# Crystals that contain nitrogen: calculated volume per atom and formation energy

Listed below are the calculated volume per atom and formation energy of 10 crystals that contain nitrogen. All values come from SevenNet-l3i5 calculations carried out in SevenNet.

```
crystal       structure  volume per atom (Å³)  formation energy (eV/atom)
NbV2N3            P-3m1                   9.4                       −0.97
GaH3NF3            Aem2                   9.5                       −1.59
Mn3GaN            Pm-3m                  10.8                       −0.36
TaNb2N3           P-3m1                  10.9                       −0.90
Ta4Nb2C3N3        P-62m                  11.3                       −0.63
Al3NiN            Pm-3m                  11.9                       −0.31
Zr3Hf2NbC3N3       P31m                  12.3                       −1.20
Lu3GaInN5           R3m                  12.6                       −1.10
Y4AlN5             R-3m                  13.6                       −1.49
Sc3In5N8            P-4                  15.5                       −0.57
```

The formation energy is highest for Al3NiN, at −0.31 eV/atom, and lowest for GaH3NF3, at −1.59 eV/atom. The volume per atom and the formation energy show no clear relation in this table. Although the volume per atom of Mn3GaN (10.8 Å³) is close to that of TaNb2N3 (10.9 Å³), their formation energy differs clearly: −0.36 eV/atom against −0.90 eV/atom.